**Mean nearest-neighbour distance, formation energy and density of states near the Fermi level of crystals of space group Pm**

This table holds calculated values of the mean nearest-neighbour distance, formation energy and density of states near the Fermi level for 6 crystals of space group Pm. The calculations were done in VASP at the PBE+D3(BJ) level.

| crystal | mean nearest-neighbour distance (Å) | formation energy (eV/atom) | DOS within 0.2 eV of the Fermi level (states/eV per atom) |
|---|---|---|---|
| TaPtTe2Se2 | 2.631 | -0.3699 | 0.59 |
| NbPtTe2Se2 | 2.631 | -0.4070 | 0.57 |
| VSnSe2S2 | 2.448 | -0.5447 | 0.47 |
| HfSnTe2Se2 | 2.744 | -0.6192 | 0.26 |
| TiMoS4 | 2.396 | -1.0728 | 0.58 |
| ZrHfTe2S2 | 2.647 | -1.2571 | 0.21 |

TaPtTe2Se2 has the highest formation energy of the table, -0.3699 eV/atom. At the other end is ZrHfTe2S2, with -1.2571 eV/atom. Crystals with a higher density of states near the Fermi level mostly have a higher formation energy as well, although this is a tendency rather than a strict rule. An exception appears with TiMoS4 and VSnSe2S2. The formation energy of TiMoS4 is lower (-1.0728 eV/atom, against -0.5447 eV/atom for VSnSe2S2), even though TiMoS4 has the higher density of states near the Fermi level (0.58 states/eV per atom, against 0.47 states/eV per atom). Although NbPtTe2Se2 and TiMoS4 share nearly the same density of states near the Fermi level, 0.57 states/eV per atom and 0.58 states/eV per atom, they differ clearly in formation energy, which is -0.4070 eV/atom for NbPtTe2Se2 and -1.0728 eV/atom for TiMoS4. For the 3 crystals that contain sulfur, the mean formation energy comes to -0.9582 eV/atom. The remaining crystals average -0.4654 eV/atom.